This page collects volume per atom, minimum optical phonon frequency, minimum direct gap and maximum zone-centre phonon frequency without LO shift for 12 crystals of space group R-3m. All values come from PBEsol calculations in Quantum ESPRESSO.

| crystal | volume per atom (Å³) | min. optical phonon at Γ (cm⁻¹) | minimum direct gap (eV) | max. phonon at Γ, no LO shift (cm⁻¹) |
|---|---|---|---|---|
| Ba2CaB2O6 | 13.63 | 53.1 | 4.311 | 1215 |
| B | 7.16 | 489.1 | 1.675 | 1180 |
| B6As | 9.19 | 222.9 | 2.664 | 1016 |
| LiAgH2 | 9.08 | -361.5 | 0.174 | 947 |
| MgS2 | 20.27 | 160.7 | 1.005 | 509 |
| MgZnS2 | 22.47 | 85.5 | 2.315 | 468 |
| CuInS2 | 22.33 | 74.7 | 1.124 | 432 |
| Ca2NCl | 18.45 | 130.0 | 2.245 | 432 |
| LiInS2 | 18.28 | 147.1 | 1.798 | 311 |
| CsLaCl4 | 32.55 | 43.3 | 4.369 | 243 |
| K4SeS | 34.42 | 60.4 | 2.254 | 177 |
| Tl2BrCl | 33.35 | 34.2 | 1.934 | 127 |

For volume per atom, the values run between 7.16 Å³ for B and 34.42 Å³ for K4SeS. The table shows a tendency for maximum zone-centre phonon frequency without LO shift to fall where volume per atom rises.

The tendency does not hold for MgZnS2 and LiInS2. With 22.47 Å³ against 18.28 Å³, MgZnS2 has the larger volume per atom, yet its maximum zone-centre phonon frequency without LO shift (468 cm⁻¹) is higher than that of LiInS2 (311 cm⁻¹). Ba2CaB2O6 and LiAgH2 likewise go against it. With 13.63 Å³, Ba2CaB2O6 has a larger volume per atom than LiAgH2 with 9.08 Å³, yet the maximum zone-centre phonon frequency without LO shift of Ba2CaB2O6 (1215 cm⁻¹) is higher than that of LiAgH2 (947 cm⁻¹). The 3 crystals that contain boron have a mean volume per atom of 9.99 Å³, the others one of 23.47 Å³. If a row shows a negative frequency, read it as an imaginary one. It means the structure does not hold in this form.